# Calculated electron affinity, mean nearest-neighbour distance, band gap and ionisation energy for sheets that contain sulfur

The table below lists the electron affinity, mean nearest-neighbour distance, band gap and ionisation energy of 6 sheets that contain sulfur, all calculated with vdW-DF-C09 in SIESTA.

```
crystal,form,electron affinity (eV),mean nearest-neighbour distance (Å),band gap (eV),ionisation energy (eV)
GaS,2 layers,3.68,2.36,2.150,5.8
GeS,3 layers,3.73,2.47,1.121,4.9
ZrHf2S6,2 layers,5.32,2.54,0.929,6.2
InS,4 layers,4.80,2.55,1.066,5.9
In2SeS,single layer,4.49,2.58,1.820,6.3
Sn3Se2S4,2 layers,5.47,2.63,0.815,6.3
```

As a rough rule, crystals with a larger electron affinity here tend to have a smaller band gap, though not in every case. Compare In2SeS with GeS. Although In2SeS has the larger electron affinity, 4.49 eV against 3.73 eV, its band gap of 1.820 eV is larger than that of GeS, 1.121 eV.

Compare GaS and GeS. Their electron affinity is almost equal, 3.68 eV and 3.73 eV, while the band gap is 2.150 eV for GaS and 1.121 eV for GeS. If you sort by band gap, GaS comes out on top with 2.150 eV and Sn3Se2S4 at the bottom with 0.815 eV.